Listed below are the volumes per atom of 11 crystals of space group F-43m, as calculated using PBE and the VASP code. Only the mean atomic mass is taken directly from the formula rather than from the calculations.

| crystal | volume per atom (Å³) | mean atomic mass (u) |
|---|---|---|
| MgTe5 | 30.39 | 110.38 |
| KI2 | 52.40 | 97.63 |
| Sc4InSb | 24.12 | 69.40 |
| AlAs5 | 20.00 | 66.93 |
| Sb3S5 | 36.94 | 65.70 |
| Ge4P | 22.81 | 64.30 |
| Mg2Se | 25.64 | 42.53 |
| Si15Ge | 20.63 | 30.87 |
| ScAl4N | 16.99 | 27.82 |
| CaAl4O | 19.16 | 27.33 |
| CdH6 | 7.88 | 16.92 |

For most of the crystals, a larger volume per atom goes together with a higher mean atomic mass. An exception is Mg2Se: its volume per atom (25.64 Å³) is larger than that of AlAs5 (20.00 Å³), yet its mean atomic mass (42.53 u) is lower than that of AlAs5 (66.93 u).